Crystals of three elements: effective electron mass and minimum direct gap

We list 10 crystals of three elements in the table below. Each row shows the effective electron mass and minimum direct gap of one crystal. These values were computed with PW91 in SIESTA. The structures used here were not relaxed with the same method. Their relaxation had been done with PBEsol.

```
crystal,electron mass (mₑ),minimum direct gap (eV)
LaLuO3 (P2_1/m),1.397,4.10
LaYO3 (P2_1/m),1.193,4.17
Zr3Hf2O10 (I4/mmm),0.856,3.51
Zr3SnO8 (R-3),0.849,3.54
ScInN2 (R-3m),0.685,2.54
Si3PbC4 (Cm),0.462,1.67
Ag3SbS3 (R3c),0.436,1.06
Si3SnC4 (Cm),0.368,2.37
Mg4ZnO5 (I4/mmm),0.337,3.71
AlGa2As3 (P3m1),0.061,0.72
```

- The table shows a tendency. The effective electron mass mostly grows with the minimum direct gap.
- Mg4ZnO5 and ScInN2 go against this tendency. The minimum direct gap of Mg4ZnO5 is larger, at 3.71 eV against 2.54 eV. Yet its effective electron mass is smaller, at 0.337 mₑ against 0.685 mₑ.
- The minimum direct gap ranges from 0.72 eV for AlGa2As3 to 4.17 eV for LaYO3.